Effective electron mass, effective hole mass and minimum direct gap in a set of crystals that contain oxygen

The table below lists the effective electron mass, effective hole mass and minimum direct gap of 15 crystals that contain oxygen, all calculated with vdW-DF-cx in SIESTA 5.4.2. We did not relax the structures in this step. They had already been relaxed with PBEsol.

| crystal | structure | electron mass (mₑ) | hole mass (mₑ) | minimum direct gap (eV) |
|---|---|---|---|---|
| CO2 | P4_12_12 | 0.917 | 1.4 | 6.6 |
| Li4ZrO4 | Cmcm | 0.702 | 2.1 | 4.7 |
| Al4GeO8 | C2/m | 0.409 | 4.8 | 3.8 |
| KLaHf2O6 | Amm2 | 0.615 | 1.3 | 3.7 |
| Si2SnO6 | C2 | 0.660 | 3.0 | 3.6 |
| Ba2SnO4 | Pnma | 0.403 | 1.4 | 3.0 |
| SiGeO4 | C2/m | 0.374 | 1.3 | 2.8 |
| MgTaNbO6 | P-42_1m | 2.014 | 1.9 | 2.4 |
| HfSi2SnO8 | Pm | 0.464 | 1.7 | 2.2 |
| SnSiO4 | P2 | 0.467 | 4.7 | 2.1 |
| HfSnO4 | P-4m2 | 0.283 | 1.7 | 2.0 |
| TiGe2SnO6 | P4/mmm | 0.279 | 1.4 | 1.9 |
| HfGeO4 | Cmmm | 0.337 | 1.7 | 1.5 |
| ZnSnO3 | R32 | 0.181 | 1.7 | 1.3 |
| MgZn2CdO4 | Amm2 | 0.185 | 0.5 | 0.8 |

Most of the time, the crystals whose minimum direct gap is larger are also the ones whose effective electron mass is larger. One case that goes against this is Al4GeO8 compared with MgTaNbO6. With a minimum direct gap of 3.8 eV against 2.4 eV, Al4GeO8 has the larger minimum direct gap, but its effective electron mass of 0.409 mₑ is smaller than the 2.014 mₑ of MgTaNbO6. MgTaNbO6 comes out with the largest effective electron mass in the table, 2.014 mₑ, while ZnSnO3 has the smallest, 0.181 mₑ.

These results do not tell us if all the crystals can be made in practice. Some of them have only been described on paper.